Results for crystals of space group P6_3mc: band gap and elastic constant C44

For this table we calculated the band gap and elastic constant C44 of 7 crystals of space group P6_3mc, using PBEsol as implemented in VASP.

| crystal | band gap (eV) | C44 (GPa) |
|---|---|---|
| NaHgP | 0.000 | 4 |
| MgHgTe2 | 0.254 | 10 |
| Sc2SeSO | 0.350 | 34 |
| CsSnAs | 0.377 | 18 |
| NaSnP | 0.566 | 13 |
| MgHgS2 | 0.709 | 13 |
| Y2AlN3 | 1.734 | 53 |

Of all entries, NaHgP has the lowest elastic constant C44 and Y2AlN3 the highest, at 4 GPa and 53 GPa respectively. There is a general trend in the table for the elastic constant C44 to be higher where the band gap is larger. The trend does not hold for MgHgS2 and Sc2SeSO. MgHgS2 has a larger band gap than Sc2SeSO (0.709 eV and 0.350 eV). Its elastic constant C44 of 13 GPa is still lower than the 34 GPa of Sc2SeSO. The mean elastic constant C44 is 9 GPa for the 3 crystals that contain mercury and 30 GPa for all the others.